### Electron affinity, band gap and ionisation energy of films that contain aluminium

In this section I turn to 6 films that contain aluminium. Their electron affinity, band gap and ionisation energy, as listed below, come from calculations with LAK that I carried out in VASP. The crystal structures used here had previously been relaxed with PBE.

| crystal | crystal structure | film | electron affinity (eV) | band gap (eV) | ionisation energy (eV) |
|---|---|---|---|---|---|
| Al2O3(10-11) | R-3c | 7.9 Å | 3.4 | 4.36 | 7.73 |
| AlGaO3(100) | C2/m | 5.9 Å | 3.5 | 3.73 | 7.25 |
| GaAlP2(11-20) | P3m1 | 3.9 Å | 3.6 | 2.56 | 6.19 |
| AlN(10-10) | wurtzite | 5.4 Å | 2.9 | 2.98 | 5.92 |
| Al3As2P(010) | Imm2 | 18.0 Å | 4.2 | 1.63 | 5.79 |
| Al2GaAs2P(010) | Imm2 | 12.0 Å | 3.9 | 1.72 | 5.64 |

Of the crystals in the table, Al2O3(10-11) has the largest band gap, 4.36 eV, and Al3As2P(010) the smallest, 1.63 eV. A larger band gap goes, in most cases, with a higher ionisation energy. A counterexample: AlN(10-10) (band gap 2.98 eV, ionisation energy 5.92 eV) and GaAlP2(11-20) (band gap 2.56 eV, ionisation energy 6.19 eV). The band gap of AlN(10-10) is larger, yet its ionisation energy is lower. The 3 crystals that contain phosphorus have a mean band gap of 1.97 eV, the others one of 3.69 eV.